## Calculated maximum zone-centre phonon frequency without LO shift and mean nearest-neighbour distance of crystals that contain oxygen

The table lists the maximum zone-centre phonon frequency without LO shift and mean nearest-neighbour distance of 8 crystals that contain oxygen, calculated with rigid-ion Morse in LAMMPS 22 Jul 2025. Unlike the other values, the mean atomic mass was not calculated but taken from the formula.

```
crystal                    max. phonon at Γ, no LO shift (cm⁻¹)  mean atomic mass (u)  mean nearest-neighbour distance (Å)
TiSi2SnO8 (P-4m2)                                          1044                  29.2                               1.6498
TiSiO4 (P2)                                                1028                  23.3                               1.6501
MgZr4ZnO10 (Amm2)                                           901                  38.4                               2.0326
SiGeSn2O8 (I-4)                                             884                  38.8                               1.7523
SrCaTiSnO6 (Pmmm)                                           824                  39.0                               2.1194
BaSnO3 (cubic perovskite)                                   666                  60.8                               2.2335
MgZn3O4 (Cm)                                                651                  35.6                               1.9634
SrCa3O4 (R-3m)                                              570                  34.0                               2.4175
```

Values of the maximum zone-centre phonon frequency without LO shift range from 570 cm⁻¹ for SrCa3O4 to 1044 cm⁻¹ for TiSi2SnO8. On the whole, the mean nearest-neighbour distance is smaller where the maximum zone-centre phonon frequency without LO shift is higher, although the tendency is not strict. One departure from this is found for SrCaTiSnO6 compared with MgZn3O4. The maximum zone-centre phonon frequency without LO shift is higher for SrCaTiSnO6 (824 cm⁻¹ against 651 cm⁻¹), but the mean nearest-neighbour distance is larger (2.1194 Å against 1.9634 Å). A mean maximum zone-centre phonon frequency without LO shift of 985 cm⁻¹ is obtained for the 3 crystals that contain silicon, compared with 722 cm⁻¹ for the rest.